**Density, lattice parameter a and band gap of crystals of space group Pm that contain phosphorus from calculation**

Using CP2K 2026.2 with PBEsol, the density, lattice parameter a and band gap were calculated for 9 crystals of space group Pm that contain phosphorus, and the table below presents them side by side. While the other values are calculated, the mean atomic mass simply follows from the chemical formula of each crystal.

| crystal | density (g/cm³) | a (Å) | band gap (eV) | mean atomic mass (u) |
|---|---|---|---|---|
| Al3GaAs3P | 3.7 | 6.5652 | 1.150 | 51 |
| Al3GaSb2AsP | 4.0 | 6.8414 | 0.662 | 63 |
| ScGa2BP4 | 3.5 | 6.3179 | 0.534 | 40 |
| Al3GaSbAs2P | 3.9 | 6.6978 | 0.275 | 57 |
| Al3GaSb3P | 4.2 | 6.9846 | 0.247 | 68 |
| Al3GaPN3 | 3.6 | 5.3794 | 0.218 | 28 |
| Ta2NbPN2 | 10.8 | 5.5196 | 0.000 | 86 |
| In4SbAs2P | 5.3 | 7.5825 | 0.000 | 95 |
| AlGa3PN3 | 4.8 | 5.4651 | 0.000 | 39 |

Crystals with a higher mean atomic mass tend to have a larger lattice parameter a as well, although this is a tendency rather than a strict rule. Compare Ta2NbPN2 with Al3GaSbAs2P: Ta2NbPN2 has the higher mean atomic mass, 86 u against 57 u, while its lattice parameter a of 5.5196 Å is smaller than the 6.6978 Å of Al3GaSbAs2P. Among the crystals in the table, 3 contain nitrogen. Their mean lattice parameter a is 5.4547 Å, whereas the mean for the others is 6.8316 Å. The lattice parameter a ranges from 5.3794 Å for Al3GaPN3 up to 7.5825 Å for In4SbAs2P, so these two crystals mark the smallest and the largest lattice parameter a in the table. When band gaps are calculated with PBEsol, they are usually smaller than the measured gaps.